Table of band gap and surface energy, films with (11-20) faces

Calculations with PBE in Quantum ESPRESSO gave the band gap and surface energy shown here. The set covers 9 films with (11-20) faces.

```
crystal             crystal structure   film  band gap (eV)  surface energy (J/m²)
InHg(11-20)                      R-3m  9.3 Å          0.000                  0.254
Al2GaIn2As5(11-20)                R3m  6.3 Å          0.467                  0.561
Al4InSb5(11-20)                   R3m  8.9 Å          0.802                  0.470
Cd2HgSeS2(11-20)                 P3m1  8.6 Å          1.177                  0.233
FeNi(11-20)                      R-3m  8.8 Å          0.000                  2.224
IrRu(11-20)                      R-3m  6.8 Å          0.000                  2.939
Ti4PdSi(11-20)                  P-6m2  6.7 Å          0.000                  1.887
SnPbSeS(11-20)                    R3m  4.3 Å          1.405                  0.132
ScNb(11-20)                   WC type  7.7 Å          0.000                  1.408
```

In most cases, where the surface energy is higher, the band gap is smaller. The trend fails for Al2GaIn2As5(11-20) against InHg(11-20). Surface energy: 0.561 J/m² and 0.254 J/m². Band gap: 0.467 eV and 0.000 eV. The band gap of Al2GaIn2As5(11-20) is larger despite the higher surface energy.